The table lists formation energy, Young's modulus and longitudinal speed of sound for 18 crystals of space group C2. All values were calculated with PET-OMat-S in UPET 0.3.1.

```
crystal         formation energy (eV/atom)  Young's modulus (GPa)  longitudinal speed of sound (km/s)
Cd2Ge2BiAs2P                        −0.004                     58                                 3.7
V4Pd5Pt3                            −0.402                    222                                 5.0
AlIn3Ag4Te8                         −0.316                     36                                 3.1
ZnCuAgSnSe4                         −0.377                     50                                 3.7
Mg2Cd2Te3Se                         −0.731                     35                                 3.4
TaNbP2                              −0.954                    281                                 6.3
GaIn3Hg2Se8                         −0.471                     36                                 2.8
Ga2Cu2Se3S                          −0.496                     76                                 4.5
Ga3InHg2Se8                         −0.488                     43                                 3.0
TaWSi2Ge2                           −0.159                    244                                 5.4
Zn2Ge2AsP3                          −0.204                    113                                 5.5
Zn2Pb2As3P                          −0.027                     63                                 3.6
KMnP2S7                             −0.531                     18                                 3.2
Mg3HgGe2Se8                         −0.651                     39                                 3.3
Cu2NCl                               0.248                     27                                 4.3
Ta3Nb3C5N                           −0.341                    348                                 6.6
TaNbC2                              −0.154                    320                                 6.5
Mg2Hg2Ge3PbAs8                      −0.073                     57                                 3.7
```

The formation energy is highest for Cu2NCl (0.248 eV/atom) and lowest for TaNbP2 (−0.954 eV/atom). Here the formation energy says little about the longitudinal speed of sound. No clear trend is seen. The mean formation energy is −0.077 eV/atom for the 4 crystals that contain arsenic. It is −0.416 eV/atom for the rest.